Below are Poisson's ratio and bulk modulus of 7 crystals of space group Cmmm. None of the values is measured. They were computed in MACE 0.3.16 with MACE-MPA-0. The mean atomic mass column needs no calculation. The formula alone fixes it.

```
crystal     Poisson's ratio  bulk modulus (GPa)  mean atomic mass (u)
Mg5ZnSe6               0.23                63.1                    55
V2ZnAl5                0.25               117.3                    38
Ti2AlGa                0.26               123.5                    48
Ba2SrSn3O9             0.24               134.4                    57
Fe5Pt2Os               0.32               191.6                   107
Fe2Ni9Pt               0.31               210.6                    70
CoMo7                  0.35               274.4                    91
```

The Poisson's ratio and the bulk modulus tend to rise together. Crystals with a higher Poisson's ratio mostly have a higher bulk modulus. The trend fails for V2ZnAl5 and Ba2SrSn3O9. By Poisson's ratio, V2ZnAl5 is ahead: 0.25 against 0.24. By bulk modulus, the result is lower for V2ZnAl5: 117.3 GPa against 134.4 GPa. The bulk modulus spans from 63.1 GPa for Mg5ZnSe6 to 274.4 GPa for CoMo7.